# Log entry, crystals of space group I4/mmm: density, volume per atom and density of states near the Fermi level

Below are calculated density, volume per atom and density of states near the Fermi level for 11 crystals of space group I4/mmm. The method throughout is PBE, and the code is VASP. The mean atomic mass is not a calculated result. It follows directly from the formula.

```
crystal   density (g/cm³)  mean atomic mass (u)  volume per atom (Å³)  DOS within 0.2 eV of the Fermi level (states/eV per atom)
Zr2TiC3             6.039                    44                  12.2                                                      0.142
MnAl4Ag             4.256                    45                  17.6                                                      0.397
LuNi2P2C            7.643                    61                  13.3                                                      0.511
NbNi3               9.019                    67                  12.4                                                      0.437
TiTa2C3            11.297                    74                  10.9                                                      0.320
SrPd2Ge2            7.221                    89                  20.5                                                      0.561
ZrCd2               8.077                   105                  21.7                                                      0.643
TlCu2Te2            7.642                   117                  25.5                                                      0.349
La2Sb               6.722                   133                  32.9                                                      1.368
AlPt2              15.472                   139                  14.9                                                      0.383
CsLaBi              5.622                   160                  47.3                                                      0.638
```

Of all the entries, CsLaBi has the largest volume per atom, at 47.3 Å³, and TiTa2C3 has the smallest, at 10.9 Å³. Where the mean atomic mass is higher, the volume per atom is usually larger too.

For TiTa2C3 and MnAl4Ag the rule breaks down. The mean atomic mass is 74 u for TiTa2C3 and 45 u for MnAl4Ag, while the volume per atom is 10.9 Å³ for TiTa2C3 and 17.6 Å³ for MnAl4Ag, so the volume per atom of TiTa2C3 is smaller. We see the same kind of break with AlPt2 and ZrCd2 too. For mean atomic mass, AlPt2 has 139 u and ZrCd2 has 105 u, so the mean atomic mass of AlPt2 is higher. For volume per atom, however, AlPt2 has 14.9 Å³ and ZrCd2 has 21.7 Å³, which means the volume per atom of AlPt2 is smaller. Averaged over the 3 crystals that contain carbon, the volume per atom is 12.1 Å³, compared with 24.1 Å³ for the remaining ones.